Calculated values, PBEsol in GPAW: band gaps for 7 crystals of four elements, one row per crystal. I took the mean atomic mass from the formula, not from the calculations. I expect these PBEsol band gaps to be on the low side compared with measurements.

\begin{tabular}{lrrr}
\hline
crystal & structure & mean atomic mass (u) & band gap (eV) \\
\hline
LuScBiP & P2\_1/m & 115 & 0.000 \\
La2Al6AuPt & Cm & 83 & 0.000 \\
Al2In2AsP3 & Amm2 & 56 & 1.279 \\
HfTi2VSi8 & Pm & 46 & 0.000 \\
Na4TlBrF4 & R-3m & 45 & 0.661 \\
Sc2AlInN4 & Pmmm & 36 & 0.799 \\
CaSc2ZrO6 & R32 & 32 & 3.131 \\
\hline
\end{tabular}

On the whole the mean atomic mass falls as the band gap rises, with some exceptions. Compare Al2In2AsP3 and Na4TlBrF4. The band gap of Al2In2AsP3 is larger (1.279 eV against 0.661 eV), and still its mean atomic mass is higher (56 u against 45 u).